# Calculated elastic constant C13, elastic constant C33 and longitudinal speed of sound of crystals of three elements

The table below lists the elastic constant C13, elastic constant C33 and longitudinal speed of sound of 17 crystals of three elements, as calculated with rev-vdW-DF2 in CP2K.

| crystal | structure | C13 (GPa) | C33 (GPa) | longitudinal speed of sound (km/s) |
|---|---|---|---|---|
| TiMoN2 | P4/mmm | 153 | 604.2 | 8.094 |
| ZrTiC2 | P4/mmm | 106 | 498.9 | 8.925 |
| ScGaN2 | R-3m | 93 | 406.1 | 7.719 |
| TaNbN | P4/nmm | 184 | 404.6 | 5.813 |
| SrHfN2 | R-3m | 68 | 353.6 | 6.110 |
| HfTaGe2 | P4/mmm | 37 | 327.1 | 4.400 |
| Ge2TeS | P4/mmm | 4 | 154.0 | 4.553 |
| Sn2TeSe | P4/mmm | 6 | 115.7 | 3.614 |
| Pb2TeS | P4/mmm | 8 | 113.2 | 3.252 |
| Cd2TeSe | P4/mmm | 32 | 100.9 | 3.587 |
| Cd5Te4Se | I4/mmm | 30 | 89.2 | 3.430 |
| CdHgS2 | P3m1 | 40 | 87.0 | 3.501 |
| Si3Ge5Pb2 | I-4m2 | 34 | 81.7 | 4.128 |
| Hg2TeSe | R3m | 28 | 63.0 | 2.672 |
| Cd2SeS | P-4m2 | 46 | 61.9 | 3.747 |
| Hg2SeS | P-4m2 | 44 | 56.9 | 2.926 |
| KSnP | P6_3mc | 15 | 42.7 | 3.940 |

Crystals with a higher longitudinal speed of sound mostly have a higher elastic constant C33 as well. This does not hold for KSnP and Pb2TeS. The longitudinal speed of sound of KSnP is higher (3.940 km/s against 3.252 km/s), but its elastic constant C33 is lower (42.7 GPa against 113.2 GPa).